Listed below are 6 crystals of space group I4_1md with their lattice parameter c, density and mean nearest-neighbour distance, all calculated with r2SCAN+rVV10 in VASP.

| crystal | c (Å) | density (g/cm³) | mean nearest-neighbour distance (Å) |
|---|---|---|---|
| Ga2TeS2 | 10.11 | 4.35 | 2.3421 |
| NbP | 11.46 | 6.42 | 2.5422 |
| NbAs | 11.74 | 7.97 | 2.6187 |
| NbN | 10.29 | 8.21 | 2.2165 |
| MoAs | 11.55 | 8.80 | 2.5464 |
| TaAs | 11.69 | 12.28 | 2.6072 |

Values of lattice parameter c range from 10.11 Å for Ga2TeS2 up to 11.74 Å for NbAs. Across the table, mean nearest-neighbour distance mostly increases along with lattice parameter c, so a larger lattice parameter c tends to mean a larger mean nearest-neighbour distance.

For NbN (lattice parameter c 10.29 Å, mean nearest-neighbour distance 2.2165 Å) and Ga2TeS2 (lattice parameter c 10.11 Å, mean nearest-neighbour distance 2.3421 Å), the tendency fails: the larger lattice parameter c belongs to NbN, yet its mean nearest-neighbour distance is smaller. Along the series NbN 10.29 Å, NbP 11.46 Å, NbAs 11.74 Å, only one element changes, moving down its group, and the lattice parameter c rises at each step.